The values in the table come from PBEsol calculations in GPAW and give the surface energy and density of states near the Fermi level of 14 films with (100) faces.

```
crystal	crystal structure	film	surface energy (J/m²)	DOS within 0.2 eV of the Fermi level (states/eV per atom)
KNi2Se2(100)	I4/mmm	7.7 Å	0.4	1.0
BaCo2Ge2(100)	I4/mmm	7.9 Å	1.1	0.8
Al2CuAu(100)	P2_1/m	18.6 Å	1.3	0.2
PdPtSiGe(100)	Pmn2_1	5.3 Å	1.5	0.5
Ta2NbC3(100)	C2/m	20.0 Å	1.8	0.3
TiAg(100)	P4/nmm	7.2 Å	1.9	0.9
Ti4CN(100)	I-4m2	8.3 Å	2.0	0.6
Zr2InNi2(100)	P4/mbm	3.6 Å	2.1	1.2
WGe2(100)	I4/mmm	8.3 Å	2.2	0.5
Zr3Ga2(100)	P4/mbm	10.9 Å	2.2	1.3
CeNi2B2C(100)	I4/mmm	3.6 Å	2.2	1.6
Co4NiPt2(100)	C2/m	4.2 Å	2.4	1.3
TiMo(100)	Cmmm	7.8 Å	2.7	1.2
VNiPt(100)	Imm2	5.3 Å	2.8	1.6
```

The table shows a general tendency for the surface energy to increase along with the density of states near the Fermi level, although not in every case. The tendency does not hold for KNi2Se2(100) and WGe2(100). With 1.0 states/eV per atom against 0.5 states/eV per atom, KNi2Se2(100) has the higher density of states near the Fermi level, yet its surface energy is lower: 0.4 J/m² against 2.2 J/m².

Another exception appears with BaCo2Ge2(100) and Ta2NbC3(100). The density of states near the Fermi level of BaCo2Ge2(100) is higher, 0.8 states/eV per atom compared with 0.3 states/eV per atom for Ta2NbC3(100), but its surface energy (1.1 J/m²) is lower than that of Ta2NbC3(100) (1.8 J/m²). The surface energy ranges from 0.4 J/m² for KNi2Se2(100) to 2.8 J/m² for VNiPt(100).